The table below lists the effective hole mass and formation energy of 17 crystals that contain sulfur, all calculated with rev-vdW-DF2 in CP2K.

| crystal | hole mass (mₑ) | formation energy (eV/atom) |
|---|---|---|
| Hf4TeSe6S (P3m1) | 0.249 | -1.3665 |
| Hf5Se7S3 (Cm) | 0.264 | -1.5359 |
| WSeS (P-6m2) | 0.748 | -0.7627 |
| Li2Ga2SeS3 (C2) | 0.555 | -1.0850 |
| WMoSe3S (P2_1/m) | 0.927 | -0.7111 |
| ZrSeS (C2/m) | 0.278 | -1.5715 |
| NbReSe2S2 (Cm) | 0.840 | -0.8586 |
| W3MoTe4S4 (Pm) | 1.076 | -0.4830 |
| Pb8Te4SeS3 (R-3m) | 0.120 | -0.5773 |
| Ge2Sn2Se3S (Pm) | 0.231 | -0.3943 |
| Zr2SeS3 (Cm) | 0.403 | -1.6601 |
| As2SeS2 (Cm) | 0.304 | -0.1980 |
| MoS2 (R3m) | 0.729 | -1.0602 |
| WMoS6 (P4cc) | 0.823 | -0.4603 |
| Li2Ga2Se3S (C2) | 0.464 | -0.9627 |
| ZnPb3Se3S (R3m) | 0.547 | -0.4630 |
| Ge4Se3S (R3m) | 0.135 | -0.3458 |

Knowing the effective hole mass of a crystal in this table tells you little about its formation energy.